## Table of band gap and maximum atomic spin moment for crystals that contain manganese

We calculated the band gap and maximum atomic spin moment of 17 crystals that contain manganese. The method was PBEsol. The program was GPAW 26.7.0. The results are collected in the table below. Keep in mind how the structures were prepared. They were relaxed earlier with r2SCAN. With PBEsol, calculated band gaps usually come out smaller than measured values.

```json
[
  {"crystal": "MnCdS2", "structure": "Cm", "band gap (eV)": 1.08, "max. spin moment of an atom (μB)": 4.12},
  {"crystal": "MnSeO4", "structure": "Cmcm", "band gap (eV)": 0.38, "max. spin moment of an atom (μB)": 4.38},
  {"crystal": "MnCu4HgGe2Te8", "structure": "Amm2", "band gap (eV)": 0.00, "max. spin moment of an atom (μB)": 4.11},
  {"crystal": "MnH4Br2O2", "structure": "C2/m", "band gap (eV)": 1.90, "max. spin moment of an atom (μB)": 4.39},
  {"crystal": "MnCo2Ge", "structure": "Heusler", "band gap (eV)": 0.00, "max. spin moment of an atom (μB)": 2.94},
  {"crystal": "Li7Mn4CoO12", "structure": "C2", "band gap (eV)": 0.00, "max. spin moment of an atom (μB)": 3.45},
  {"crystal": "Mn2TeSe", "structure": "P4/mmm", "band gap (eV)": 0.22, "max. spin moment of an atom (μB)": 4.13},
  {"crystal": "Mn3BeSe4", "structure": "P-43m", "band gap (eV)": 0.34, "max. spin moment of an atom (μB)": 4.26},
  {"crystal": "MnCu2GeTe4", "structure": "I-42m", "band gap (eV)": 0.00, "max. spin moment of an atom (μB)": 4.08},
  {"crystal": "Mn3Ge", "structure": "P6_3/mmc", "band gap (eV)": 0.00, "max. spin moment of an atom (μB)": 2.74},
  {"crystal": "MnCdSe2", "structure": "Cm", "band gap (eV)": 0.76, "max. spin moment of an atom (μB)": 4.16},
  {"crystal": "MnCdTe2", "structure": "Cm", "band gap (eV)": 1.05, "max. spin moment of an atom (μB)": 4.16},
  {"crystal": "MnSe", "structure": "zinc blende", "band gap (eV)": 0.00, "max. spin moment of an atom (μB)": 4.28},
  {"crystal": "MnBe3Se4", "structure": "P-43m", "band gap (eV)": 1.37, "max. spin moment of an atom (μB)": 4.14},
  {"crystal": "MnBeSe2", "structure": "P-4m2", "band gap (eV)": 0.40, "max. spin moment of an atom (μB)": 4.22},
  {"crystal": "MnZnC2O6", "structure": "R-3", "band gap (eV)": 2.12, "max. spin moment of an atom (μB)": 4.41},
  {"crystal": "MnCO3", "structure": "R-3c", "band gap (eV)": 2.16, "max. spin moment of an atom (μB)": 4.36}
]
```

There is a tendency in the table. Crystals with a larger maximum atomic spin moment generally show a larger band gap. It holds for most crystals, but not necessarily for all. Take MnSe and MnCdS2 as a counterexample. Their maximum atomic spin moment values are 4.28 μB and 4.12 μB. Their band gap values are 0.00 eV and 1.08 eV. So MnSe has the larger maximum atomic spin moment, but its band gap is smaller. Take the 4 crystals that contain germanium. Their band gap averages 0.00 eV. The other crystals average 0.91 eV.